The table lists the Poisson's ratio, elastic constant C44 and volume per atom of 9 crystals that contain rhodium, calculated with PET-MAD-S 1.6 in UPET 0.3.1.

```
crystal              Poisson's ratio  C44 (GPa)  volume per atom (Å³)
AlRh7 (Fm-3m)                   0.26     167.74                 13.62
ZrV3Rh12 (Im-3m)                0.26     165.05                 13.86
NbPtRh2 (P4/mmm)                0.27     160.94                 14.79
PtRhRu2 (P4mm)                  0.27     153.54                 13.99
RhW (P4/mmm)                    0.31     149.74                 14.64
TiAlRhRu (P4mm)                 0.26      84.66                 14.00
Al3Rh (Cu3Au type)              0.29      74.41                 14.01
LaRh2 (cubic Laves)             0.35      59.16                 18.78
Pt5Rh (P4/mmm)                  0.40      48.64                 15.13
```

In general, the volume per atom is larger where the Poisson's ratio is higher, although the trend is not strict. The tendency does not hold for Al3Rh compared with NbPtRh2. Although the Poisson's ratio of Al3Rh is higher, 0.29 as opposed to 0.27, its volume per atom of 14.01 Å³ is smaller than the 14.79 Å³ of NbPtRh2.